## Table of band gaps for crystals of space group Imm2 that contain phosphorus

We calculate the band gaps of 15 crystals of space group Imm2 that contain phosphorus. We use PBE and run the calculations in GPAW. The table below shows the results. All structures are first relaxed with PBEsol. Only then do we compute the values. No calculation gives the mean atomic mass. We take it from the formula.

```
crystal,band gap (eV),mean atomic mass (u)
AlGa2P2N,0.464,40.40
AlGa2P3,1.664,43.23
Al3SbP2,0.699,44.11
AlGa2AsP2,1.549,50.55
Ga3AsP2,1.424,57.67
CsTlP2S6,1.709,59.16
GaIn4P5,0.783,68.39
GaIn2AsP2,0.597,72.71
Nb2AsP,0.000,72.93
Ga6In2BiAs6P,0.000,83.59
In3SbAsP,0.000,95.35
GaIn4Sb3P2,0.000,95.62
In3Sb2P,0.000,103.16
Ga3Bi2P,0.000,109.68
In3BiAsP,0.000,109.89
```

The mean band gap is 0.197 eV for the 7 crystals that contain indium and 0.939 eV for all others. The table shows a trend. The band gap is usually smaller in crystals whose mean atomic mass is higher. AlGa2P2N has a mean atomic mass of 40.40 u and a band gap of 0.464 eV. CsTlP2S6 has a higher mean atomic mass, 59.16 u. Its band gap, 1.709 eV, is nonetheless larger. This pair goes against the trend.